This table collects calculated distance to the site's neighbours and change in volume per atom for 12 point defects in crystals that contain lead, obtained with PBEsol in Quantum ESPRESSO 7.5.

| crystal | crystal structure | defect | mean distance to neighbours (Å) | change in volume (%) |
|---|---|---|---|---|
| CdPb3Te2Se2 | R3m | 25% Sb | 3.11 | 0.8 |
| Sn4PbTe4S | I4/mmm | 25% Sb | 3.10 | -0.2 |
| Pb4Se3S | P4/mmm | 25% Au | 2.97 | -4.8 |
| Ni3Pb2Se2 | R-3m | 25% Ga | 2.81 | -4.3 |
| Pb4SeS3 | P4/mmm | N-doped, cell of 32 atoms | 2.73 | -1.8 |
| Pb5Se2S3 | R-3m | 20% Ag | 2.72 | -7.8 |
| Ge3Pb | P6_3mc | Sb-doped, cell of 32 atoms | 2.67 | -0.2 |
| Pd3Pb2S2 | R-3m | 25% As | 2.63 | -2.5 |
| Si3Pb | R3m | 4.76% As | 2.61 | 0.6 |
| WPb2O5 | C2/m | 12.5% Sb | 2.32 | -1.9 |
| NbFePb2O6 | Pmm2 | 16.7% N | 2.03 | -2.0 |
| BaTi2PbO6 | Pmm2 | 8.33% N | 2.01 | 2.8 |

The distance to the site's neighbours of CdPb3Te2Se2 with 25% Sb, 3.11 Å, is the largest value in the table, and that of BaTi2PbO6 with 8.33% N, 2.01 Å, is the smallest. In this table, the distance to the site's neighbours and the change in volume per atom show no clear relation.